# Table of band gap and electron affinity: films with (110) faces

Calculated with LDA in GPAW: band gap and electron affinity of 11 films with (110) faces. The crystal structures were relaxed beforehand with r2SCAN.

\begin{tabular}{lrrrr}
\hline
crystal & crystal structure & film & band gap (eV) & electron affinity (eV) \\
\hline
InCuSe2(110) & I-42d & 6.1 Å & 0.712 & 4.70 \\
HgTe(110) & zinc blende & 6.9 Å & 0.678 & 4.46 \\
Pb2TeSe(110) & P4mm & 9.5 Å & 0.556 & 4.34 \\
PbTe(110) & rock salt & 13.7 Å & 0.746 & 4.25 \\
TiCoBi(110) & half-Heusler & 10.5 Å & 0.207 & 4.25 \\
TiRhAs(110) & half-Heusler & 4.1 Å & 0.237 & 4.22 \\
ZnSe(110) & zinc blende & 8.0 Å & 1.758 & 4.15 \\
TlI(110) & CsCl type & 14.9 Å & 1.603 & 4.14 \\
SnPbTe2(110) & P4/mmm & 12.7 Å & 0.723 & 3.87 \\
SrCaTe2(110) & P4/mmm & 12.9 Å & 1.730 & 3.07 \\
C(110) & diamond & 18.9 Å, H-capped & 2.026 & 1.13 \\
\hline
\end{tabular}

The electron affinity ranges from 1.13 eV for C(110) to 4.70 eV for InCuSe2(110). Electron affinity and band gap tend to move in opposite directions. A larger electron affinity usually comes with a smaller band gap. The tendency does not always hold. For InCuSe2(110), the electron affinity is larger than for TiCoBi(110) (4.70 eV against 4.25 eV), and still its band gap is larger (0.712 eV against 0.207 eV). Likewise, HgTe(110) does not follow the rule when set against TiRhAs(110). Its electron affinity is larger (4.46 eV against 4.22 eV), but its band gap is larger (0.678 eV against 0.237 eV). Nearly equal electron affinity (4.22 eV for TiRhAs(110), 4.15 eV for ZnSe(110)) comes here with clearly different band gap, 0.237 eV against 1.758 eV.